Below are the electron affinity, ionisation energy, surface energy and band gap for 10 films that contain hydrogen. All values were calculated with r2SCAN using the unnamed code.

```
crystal          crystal structure    film  electron affinity (eV)  ionisation energy (eV)  surface energy (J/m²)  band gap (eV)
H4NF(10-10)                 P6_3mc   3.8 Å                   0.513                    6.97                  0.181            6.5
InHO2(110)                  Pmn2_1  13.6 Å                   4.609                    6.76                  1.077            2.1
LaHS(100)                   P4/nmm   4.1 Å                   2.706                    5.58                  0.824            2.9
Li2HCl(10-10)                 R-3m   6.7 Å                   1.422                    5.15                  0.410            3.7
LiH(110)                 rock salt   5.7 Å                   0.816                    4.73                  0.763            3.9
NaH(110)                 rock salt   6.8 Å                   0.950                    4.42                  0.523            3.5
RbGaSbH(11-20)                P3m1   8.7 Å                   2.542                    4.26                  0.388            1.7
SrCdSnH2(11-20)               P3m1  14.2 Å                   3.666                    4.15                  0.541            0.5
BaH2(010)                     Pnma   6.2 Å                   0.600                    3.91                  0.530            3.3
Li4HN(001)                  I4_1/a  12.3 Å                   1.172                    2.43                  0.878            1.3
```

Of all the crystals listed, H4NF(10-10) has the largest band gap (6.5 eV) and SrCdSnH2(11-20) the smallest (0.5 eV). In most cases, a crystal with a larger electron affinity has a smaller band gap. Against this tendency, LaHS(100) has a larger electron affinity than Li4HN(001) (2.706 eV against 1.172 eV) and still a larger band gap (2.9 eV against 1.3 eV).